A table of formation energy and effective hole mass for crystals of four elements

Here we compare 15 crystals of four elements by their formation energy and effective hole mass. Every value comes from a PBEsol calculation in VASP.

```
crystal       structure  formation energy (eV/atom)  hole mass (mₑ)
Na10In2Se3S5         P1                       -1.00             0.6
AlGa4In3N8           Pm                       -0.45             0.3
La2ScAlO6        P4/mmm                       -3.43             0.7
Li2AlGaTe4          I-4                       -0.62             0.4
Al5InAs5P            Pm                       -0.40             0.2
MgZnCdO3           P3m1                       -1.69             0.4
Sr2HfTiO6          P4/m                       -3.37             1.2
Al4Ga2As3P3          Pm                       -0.45             0.2
Mg2Zn2Te3Se          Pm                       -0.63             0.3
AlGa3Ag4S8           C2                       -0.58             0.4
Rb2Ge2I3Br3          Cm                       -1.08             0.1
NbVMoO8              Cm                       -2.34             2.1
Mg2CrWO8           Amm2                       -2.31             2.5
TaGaN2O            C2/m                       -1.14             0.7
Sc3Al2GaN6         Amm2                       -1.43             0.4
```

Where the formation energy is higher, the effective hole mass tends to be smaller. With a formation energy of -0.58 eV/atom, AlGa3Ag4S8 outranks Rb2Ge2I3Br3 at -1.08 eV/atom. Its effective hole mass, however, comes out larger: 0.4 mₑ for AlGa3Ag4S8 against 0.1 mₑ for Rb2Ge2I3Br3.

Compare Mg2CrWO8 with La2ScAlO6 and the rule fails again. The formation energy is higher for Mg2CrWO8, -2.31 eV/atom rather than -3.43 eV/atom. The effective hole mass, however, is larger for Mg2CrWO8: 2.5 mₑ, where La2ScAlO6 has 0.7 mₑ. The formation energy ranges from -3.43 eV/atom for La2ScAlO6 up to -0.40 eV/atom for Al5InAs5P. Calculations like these say nothing about whether each crystal can be made, and some of the crystals are purely theoretical.